The calculated density of states near the Fermi level and defect formation energy of a set of point defects in crystals that contain aluminium

The table brings together 11 point defects in crystals that contain aluminium and their density of states near the Fermi level and defect formation energy, every figure the result of a calculation with PBEsol, run in GPAW.

| crystal | crystal structure | defect | DOS within 0.4 eV of the Fermi level (states/eV per atom) | defect formation energy (eV) |
|---|---|---|---|---|
| AlAg | WC type | Al-on-Ag antisite, cell of 36 atoms | 0.31 | 0.7 |
| Ti2NbAl12Mo | Pmmm | Al-on-Ti antisite, cell of 32 atoms | 0.34 | 2.9 |
| Al4CuRu | P4/mmm | Al vacancy, cell of 23 atoms | 0.37 | 1.6 |
| Hf2Al3Cu | Cm | Hf vacancy (site 2 of 2), cell of 35 atoms | 0.41 | 2.7 |
| Al8Cu3Ru | C222 | Cu vacancy (site 3 of 3), cell of 35 atoms | 0.42 | 1.3 |
| MgAl2 | P-3m1 | Mg vacancy, cell of 23 atoms | 0.43 | 0.8 |
| TiAl2Cu | P4/mmm | Cu vacancy, cell of 31 atoms | 0.50 | 0.5 |
| Al4CoCu | P4/mmm | Co-on-Al antisite, cell of 24 atoms | 0.51 | 0.2 |
| Ti2Al9W | P4/mmm | Al vacancy (site 4 of 4), cell of 23 atoms | 0.59 | 1.4 |
| TiTaAl2 | Pmmm | Ta vacancy, cell of 31 atoms | 0.68 | 1.7 |
| AlRu | CsCl type | Ru-on-Al antisite, cell of 32 atoms | 0.82 | 3.6 |

Plotting the defect formation energy against the density of states near the Fermi level for these crystals would give a scatter with no clear trend.

These energies are for neutral defects, with atoms exchanged against the pure elements.